The following 7 crystals that contain neodymium are listed with their elastic constant C11 and mean nearest-neighbour distance, as calculated with MACE-MPA-0 in the program MACE.

| crystal | structure | C11 (GPa) | mean nearest-neighbour distance (Å) |
|---|---|---|---|
| LaNd | R-3m | 56.52 | 3.7124 |
| Ca2NdIn | Heusler | 23.82 | 3.4357 |
| CaNdMg4 | F-43m | 55.32 | 3.2649 |
| NdS | rock salt | 198.67 | 2.8768 |
| Na2LaNdO4 | I-4m2 | 161.71 | 2.4226 |
| Nd2TiAlO6 | P4/mmm | 319.74 | 2.0607 |
| NdB6 | Pm-3m | 404.18 | 1.8601 |

The elastic constant C11 and the mean nearest-neighbour distance broadly move in opposite directions: where the elastic constant C11 is higher, the mean nearest-neighbour distance is mostly smaller. The trend does not hold everywhere. Compared with Ca2NdIn, LaNd has a higher elastic constant C11 (56.52 GPa against 23.82 GPa), but its mean nearest-neighbour distance is larger (3.7124 Å against 3.4357 Å).